The table lists elastic constant C12, volume per atom, elastic constant C11 and elastic constant C44 for 12 crystals that contain iron. We compute every value with EAM, running LAMMPS.

| crystal | structure | C12 (GPa) | volume per atom (Å³) | C11 (GPa) | C44 (GPa) |
|---|---|---|---|---|---|
| Fe2CoNi | I4/mmm | 136.2 | 11.4 | 153.6 | 97.00 |
| Fe2PdPt | P3m1 | 170.8 | 13.1 | 261.0 | 44.61 |
| FeCoPd2 | I-4m2 | 176.8 | 13.2 | 222.7 | 84.92 |
| Fe3Pd3Pt2 | P-4m2 | 197.1 | 13.4 | 262.6 | 91.64 |
| Fe4CoNiPt2 | R3m | 171.1 | 11.7 | 362.1 | 62.62 |
| FeCo3Cu3W | P-4m2 | 188.2 | 12.0 | 136.7 | 84.55 |
| Fe3Co2Pt7 | P-4m2 | 215.5 | 13.2 | 300.7 | 95.38 |
| Fe6CoNi | P4/mmm | 63.7 | 11.6 | 300.1 | 116.38 |
| Fe3Ni3Pt2 | P4mm | 163.7 | 11.6 | 217.9 | 97.88 |
| Fe4Co3Ni | Im-3m | 158.8 | 11.4 | 199.8 | 122.66 |
| FeCo2Ni4Pt | P-4m2 | 154.8 | 11.3 | 229.8 | 110.10 |
| FeCoNiPt | P4mm | 128.3 | 11.8 | 265.5 | 103.13 |

When the volume per atom goes up, the elastic constant C12 mostly goes up with it. Not every pair follows it. Fe6CoNi has a volume per atom of 11.6 Å³ and FeCo2Ni4Pt one of 11.3 Å³, but the elastic constant C12 of Fe6CoNi is 63.7 GPa, which is lower than the 154.8 GPa of FeCo2Ni4Pt. Among these crystals, 3 contain palladium. Their volume per atom averages 13.2 Å³, compared with 11.8 Å³ for the others.